### Computed formation energy and maximum zone-centre phonon frequency without LO shift for crystals that contain tin

The table lists the formation energy and maximum zone-centre phonon frequency without LO shift of 12 crystals that contain tin, calculated with PBE in GPAW 26.7.0.

<table>
<tr><th>crystal</th><th>structure</th><th>formation energy (eV/atom)</th><th>max. phonon at Γ, no LO shift (cm⁻¹)</th></tr>
<tr><td>Si2Ge3Sn3</td><td>P3m1</td><td>0.1404</td><td>366</td></tr>
<tr><td>Cs2SnI6</td><td>Fm-3m</td><td>−1.0716</td><td>150</td></tr>
<tr><td>SiGe4Sn3</td><td>P3m1</td><td>0.1140</td><td>349</td></tr>
<tr><td>RbSnF3</td><td>cubic perovskite</td><td>−2.4160</td><td>113</td></tr>
<tr><td>ZnSnO3</td><td>C2/m</td><td>−1.5021</td><td>653</td></tr>
<tr><td>Ge3Sn</td><td>P6_3mc</td><td>0.0534</td><td>252</td></tr>
<tr><td>Sn3N4</td><td>P6_3/m</td><td>0.3320</td><td>736</td></tr>
<tr><td>SiGeSn2</td><td>Pmm2</td><td>0.1147</td><td>330</td></tr>
<tr><td>Fe3Sn</td><td>Fm-3m</td><td>0.0756</td><td>244</td></tr>
<tr><td>Sr2ZrSnO6</td><td>I4/m</td><td>−2.7664</td><td>742</td></tr>
<tr><td>SnPbSeS</td><td>R3m</td><td>−0.4810</td><td>181</td></tr>
<tr><td>SiSn</td><td>wurtzite</td><td>0.1579</td><td>336</td></tr>
</table>

Across these crystals, the formation energy gives no clear indication of the maximum zone-centre phonon frequency without LO shift.